The values in this table are calculated outward shift of the neighbours, defect formation energy and maximum shift of a host atom for 6 tungsten vacancies in crystals that contain nitrogen, obtained with r2SCAN as implemented in VASP 6.6.1.

```
crystal  crystal structure                                     defect  mean outward shift of neighbours (Å)  defect formation energy (eV)  max. shift of a host atom (Å)
W2MoN3                Amm2  W vacancy (site 2 of 2), cell of 29 atoms                                  0.07                          -2.7                          0.108
TaWN2                 Pmm2                W vacancy, cell of 31 atoms                                  0.07                          -2.5                          0.082
WN                 WC type                W vacancy, cell of 35 atoms                                  0.05                          -3.4                          0.157
WMo3N4               P-3m1                W vacancy, cell of 31 atoms                                  0.00                          -0.9                          0.109
TaW2CN2               P3m1  W vacancy (next to 6 N), cell of 23 atoms                                  0.06                           0.1                          0.132
TiWN2                 Pmm2                W vacancy, cell of 31 atoms                                  0.11                           2.1                          0.141
```

- No clear connection between the maximum shift of a host atom and the outward shift of the neighbours appears in these data.
- The largest maximum shift of a host atom in the table belongs to the W vacancy in WN, at 0.157 Å, and the smallest to the W vacancy in TaWN2, at 0.082 Å.
- The maximum shift of a host atom hardly differs between the W vacancy in W2MoN3 (0.108 Å) and the W vacancy in WMo3N4 (0.109 Å), while the outward shift of the neighbours does: 0.07 Å against 0.00 Å.

All defects are neutral. Their energies refer to atoms exchanged with the pure elements.